## Degree of spin polarisation near the Fermi level, maximum atomic spin moment and density of states near the Fermi level for a set of crystals that contain cerium

Each row gives one of 15 crystals that contain cerium. The columns hold the degree of spin polarisation near the Fermi level, maximum atomic spin moment and density of states near the Fermi level, as calculated with r2SCAN in VASP. The geometries used here come from an earlier relaxation with PBEsol.

<table>
<tr><th>crystal</th><th>structure</th><th>degree of spin polarisation (%)</th><th>max. spin moment of an atom (μB)</th><th>DOS within 0.2 eV of the Fermi level (states/eV per atom)</th></tr>
<tr><td>Ce2CuO4</td><td>I4/mmm</td><td>86</td><td>0.688</td><td>0.50</td></tr>
<tr><td>CePt</td><td>Cmcm</td><td>68</td><td>0.725</td><td>2.57</td></tr>
<tr><td>CeAl4</td><td>I4/mmm</td><td>58</td><td>0.735</td><td>1.36</td></tr>
<tr><td>Ce2CuS4</td><td>I4/mmm</td><td>91</td><td>0.833</td><td>0.98</td></tr>
<tr><td>CeGa2Ni2</td><td>I4/mmm</td><td>11</td><td>0.840</td><td>1.00</td></tr>
<tr><td>CeCdPd</td><td>P-62m</td><td>47</td><td>0.849</td><td>1.32</td></tr>
<tr><td>CeCuSn</td><td>P6_3mc</td><td>96</td><td>0.868</td><td>1.53</td></tr>
<tr><td>CeGa2Pd2</td><td>P4/nmm</td><td>16</td><td>0.905</td><td>0.85</td></tr>
<tr><td>Ce3Ga</td><td>Cu3Au type</td><td>34</td><td>0.914</td><td>1.78</td></tr>
<tr><td>LaCeH4</td><td>R-3m</td><td>31</td><td>0.925</td><td>0.43</td></tr>
<tr><td>CeTe</td><td>rock salt</td><td>82</td><td>0.942</td><td>3.77</td></tr>
<tr><td>Ce3In</td><td>Cu3Au type</td><td>51</td><td>1.066</td><td>1.71</td></tr>
<tr><td>Ce3Tl</td><td>Cu3Au type</td><td>52</td><td>1.087</td><td>1.74</td></tr>
<tr><td>CeHgSn</td><td>P6_3mc</td><td>67</td><td>1.130</td><td>1.75</td></tr>
<tr><td>CeGa3B3</td><td>R3m</td><td>79</td><td>1.208</td><td>0.71</td></tr>
</table>

CeGa3B3 has the largest maximum atomic spin moment in the table, at 1.208 μB. Ce2CuO4 has the smallest, at 0.688 μB. No clear link between maximum atomic spin moment and density of states near the Fermi level appears here.